Listed below are 7 crystals that contain lead with their maximum zone-centre phonon frequency without LO shift, band gap and mean nearest-neighbour distance, calculated in Quantum ESPRESSO at the PBE level.

```
crystal,"max. phonon at Γ, no LO shift (cm⁻¹)",band gap (eV),mean nearest-neighbour distance (Å)
CaPbPI (Pmm2),272.4,0.00,2.826
Pb2SeS (R-3m),181.7,0.46,3.035
BaPbAsBr (Pmm2),165.8,0.24,2.982
CaPbS2 (P4/mmm),170.9,0.77,2.934
HfMoPbO6 (F-43m),883.8,1.38,2.043
BaTi2PbO6 (Amm2),655.8,2.54,2.022
MgCdPb2O4 (Pm),558.4,2.02,2.102
```

In most cases, a larger band gap goes with a smaller mean nearest-neighbour distance. Pb2SeS and CaPbPI depart from this tendency. The band gap of Pb2SeS is larger (0.46 eV against 0.00 eV), but its mean nearest-neighbour distance is larger (3.035 Å against 2.826 Å). BaTi2PbO6 shows the largest band gap in the table, 2.54 eV. The smallest band gap, 0.00 eV, belongs to CaPbPI.